Calculated values for crystals that contain oxygen: degree of spin polarisation near the Fermi level, density of states near the Fermi level and net spin moment per atom

Here we turn to 8 crystals that contain oxygen. Their degree of spin polarisation near the Fermi level, density of states near the Fermi level and net spin moment per atom, as listed in the table, come from calculations with PW91 performed in VASP. Before these calculations, all structures were relaxed with PBE. Strictly speaking, the mean atomic mass is not an outcome of the calculations but a consequence of the composition given by the formula.

| crystal | mean atomic mass (u) | degree of spin polarisation (%) | DOS within 0.2 eV of the Fermi level (states/eV per atom) | net moment per atom (μB) |
|---|---|---|---|---|
| YTiO3 (P6_3/mmc) | 37 | 50.96 | 0.53 | 0.09 |
| TiTaO4 (Cmmm) | 49 | 48.12 | 0.56 | 0.11 |
| ZnCd2CuO4 (P3m1) | 52 | 50.92 | 0.47 | 0.07 |
| Sr2HfRuO6 (C2/m) | 55 | 95.24 | 0.29 | 0.20 |
| Ba2RuSnO6 (P4/mmm) | 59 | 42.56 | 0.36 | 0.20 |
| Ba2RuO4 (I4/mmm) | 63 | 3.18 | 0.62 | 0.05 |
| CrHg2O4 (I4/mmm) | 74 | 11.68 | 0.35 | 0.13 |
| HfRuPb2O6 (C2/m) | 79 | 90.95 | 0.32 | 0.20 |

A larger net spin moment per atom generally goes along with a lower density of states near the Fermi level in this table. Counter to this trend, the net spin moment per atom of TiTaO4 (0.11 μB) is larger than that of ZnCd2CuO4 (0.07 μB), and yet the density of states near the Fermi level of TiTaO4 (0.56 states/eV per atom) is higher than that of ZnCd2CuO4 (0.47 states/eV per atom). The highest density of states near the Fermi level in the table, 0.62 states/eV per atom, belongs to Ba2RuO4, whereas Sr2HfRuO6 has the lowest, 0.29 states/eV per atom.